# Computed volume per atom, formation energy and density of states near the Fermi level of crystals that contain zirconium

Each row is one of 7 crystals that contain zirconium. The columns give the volume per atom, formation energy and density of states near the Fermi level. These are calculated values, obtained with PBEsol in VASP.

| crystal | structure | volume per atom (Å³) | formation energy (eV/atom) | DOS within 0.2 eV of the Fermi level (states/eV per atom) |
|---|---|---|---|---|
| ZrHf2CN2 | P-3m1 | 11.795 | −1.70 | 0.272 |
| ZrSi | Pnma | 17.309 | −1.03 | 0.260 |
| CaZrCo4Si4 | C2/m | 13.745 | −0.77 | 0.545 |
| ZrNiGe2 | Pmc2_1 | 16.052 | −0.41 | 0.567 |
| ZrTaW2Si4 | Pm | 15.054 | −0.35 | 0.622 |
| Zr3Nb3Ga2 | Pmm2 | 18.299 | −0.23 | 1.276 |
| Zr2Ti3 | R-3m | 18.641 | 0.12 | 1.864 |

As a rule of thumb, a higher formation energy comes with a higher density of states near the Fermi level in this table. Some crystals do not follow it. ZrSi is an exception. Its formation energy is higher than that of ZrHf2CN2 (−1.03 eV/atom against −1.70 eV/atom). Yet its density of states near the Fermi level is lower: 0.260 states/eV per atom against 0.272 states/eV per atom. The highest density of states near the Fermi level belongs to Zr2Ti3 (1.864 states/eV per atom). The lowest density of states near the Fermi level belongs to ZrSi (0.260 states/eV per atom). The 3 crystals that contain silicon have a mean density of states near the Fermi level of 0.476 states/eV per atom. The others have a mean of 0.995 states/eV per atom.